# Mean nearest-neighbour distance and density across crystals that contain mercury

We calculate the mean nearest-neighbour distance and density of 16 crystals that contain mercury with RPBE, using SIESTA 5.4.2, and collect the results below.

| crystal | structure | mean nearest-neighbour distance (Å) | density (g/cm³) |
|---|---|---|---|
| HgSiCS | P3m1 | 2.110 | 6.8 |
| Mg2HgS3 | P6_3mc | 2.523 | 3.8 |
| HgSe | zinc blende | 2.717 | 7.5 |
| Cd2Hg2Te3Se | Cm | 2.833 | 6.2 |
| Hg2O | Pn-3m | 2.247 | 9.9 |
| ZnCd3Hg2Se5S | P3m1 | 2.668 | 5.7 |
| Cs2CdHgCl6 | Fm-3m | 2.921 | 4.2 |
| Hg4Te3Se | P-43m | 2.799 | 7.4 |
| Hg2TeSe | P-4m2 | 2.774 | 7.5 |
| NaLiHg | P-6m2 | 3.012 | 5.4 |
| Hg4TeSe3 | P-43m | 2.747 | 7.5 |
| ZnHgSeS | R3m | 2.466 | 6.0 |
| Zn2CdHgSe4 | P3m1 | 2.599 | 5.5 |
| Cu2HgSnS4 | I-4 | 2.423 | 5.1 |
| Zn2Hg2SeS3 | Pm | 2.476 | 5.9 |
| CaHg5 | P6/mmm | 3.046 | 11.5 |

The density gives no useful indication of the mean nearest-neighbour distance here. At 11.5 g/cm³, the density of CaHg5 is the highest in the set. Mg2HgS3 has the lowest, 3.8 g/cm³.